# Table of minimum direct gaps for crystals of space group Pm

Listed below are 12 crystals of space group Pm with their minimum direct gaps, as obtained from r2SCAN+rVV10 calculations in VASP 6.6.1. Prior to these calculations, all structures were relaxed with PBEsol. No calculation is required for the mean atomic mass, which is fixed by the formula.

\begin{tabular}{lrr}
\hline
crystal & minimum direct gap (eV) & mean atomic mass (u) \\
\hline
AlGaIn2N4 & 0.9 & 47.80 \\
Cd4Te3Se & 0.9 & 113.93 \\
Li2TeH2O & 1.0 & 26.58 \\
Al5Ga2InSb2As6 & 1.0 & 67.64 \\
Al5GaSb6 & 1.2 & 77.93 \\
ScAlIn2N4 & 1.4 & 44.70 \\
Al5GaP6 & 1.9 & 32.54 \\
Y2Tl2S3O & 2.2 & 87.34 \\
Be3CdO4 & 2.2 & 25.43 \\
ZrTi2Pb3O9 & 2.6 & 63.50 \\
Al6GaInN8 & 3.0 & 28.66 \\
Pb2SeSO6 & 3.4 & 62.14 \\
\hline
\end{tabular}

Averaged over the 5 crystals that contain oxygen, the minimum direct gap is 2.3 eV. For the other crystals the average is 1.5 eV. In this table, the minimum direct gap does not follow the mean atomic mass in any clear way.